Below are work function and density of states near the Fermi level of 18 sheets that contain selenium. All values come from LDA calculations in VASP 6.6.1. The underlying structures come from a prior relaxation with PBE+D3(BJ).

```
crystal                        form  work function (eV)  DOS within 0.2 eV of the Fermi level (states/eV per atom)
ReSeS                      4 layers                 4.5                                                      0.604
PtSe2                      5 layers                 5.1                                                      0.223
HfTeSe                     2 layers                 5.2                                                      0.240
Hf3TaSe5S3                 2 layers                 5.4                                                      0.289
ZrHfTiSe6              single layer                 5.5                                                      0.144
TaSnSe4                single layer                 5.6                                                      0.439
TiSe2                      3 layers                 5.6                                                      0.316
TaSbSe4                    2 layers                 5.6                                                      0.307
Nb4FeSe8               single layer                 5.7                                                      0.449
TaSe2                      2 layers                 5.7                                                      0.791
NbWSe4                     2 layers                 5.7                                                      0.554
NbSnSe2S2                  2 layers                 5.8                                                      0.431
NbMoSe4                    3 layers                 5.8                                                      0.613
NbSe2       turned 180°, Se over Nb                 5.8                                                      0.897
YNbSe4                     3 layers                 5.9                                                      0.193
HfSn3Se8               single layer                 6.0                                                      0.110
TaSn2SeS5              single layer                 6.0                                                      0.212
TiSeS                      5 layers                 6.1                                                      0.291
```

The density of states near the Fermi level varies without clear regard to the work function. The highest density of states near the Fermi level is found for NbSe2 and the lowest density of states near the Fermi level for HfSn3Se8, at 0.897 states/eV per atom and 0.110 states/eV per atom. Averaged over the 4 crystals that contain hafnium, the density of states near the Fermi level is 0.196 states/eV per atom. For the rest it is 0.451 states/eV per atom.